We calculated band gap, electron affinity and ionisation energy for 7 films with (11-20) faces. The runs used HSE06 in VASP. Results are in the table. The input structures had already been relaxed using LDA.

```
crystal            crystal structure    film  band gap (eV)  electron affinity (eV)  ionisation energy (eV)
Y2Ni2SiTe(11-20)                 R3m   8.6 Å            0.4                    2.80                   3.206
AlBAs2(11-20)                    R3m  16.4 Å            0.8                    4.19                   4.989
Y3C2Br(11-20)                  P-3m1   7.2 Å            1.0                    1.84                   2.837
CdHgSeS(11-20)                   R3m   8.4 Å            1.9                    4.19                   6.116
CaBe2As2(11-20)                P-3m1   7.6 Å            1.9                    2.49                   4.434
Al3GaAsP3(11-20)                 R3m   7.8 Å            2.0                    4.05                   6.018
BaSrCuBrO2(11-20)                R3m   6.1 Å            2.6                    1.39                   4.040
```

The trend is positive. Crystals whose electron affinity is larger usually show a higher ionisation energy. Y2Ni2SiTe(11-20) and CaBe2As2(11-20) go against this. Y2Ni2SiTe(11-20) has the larger electron affinity (2.80 eV against 2.49 eV), yet its ionisation energy is lower: 3.206 eV against 4.434 eV. Grouped by whether they contain arsenic: mean electron affinity is 3.58 eV for the 3 that do and 2.56 eV for those that do not.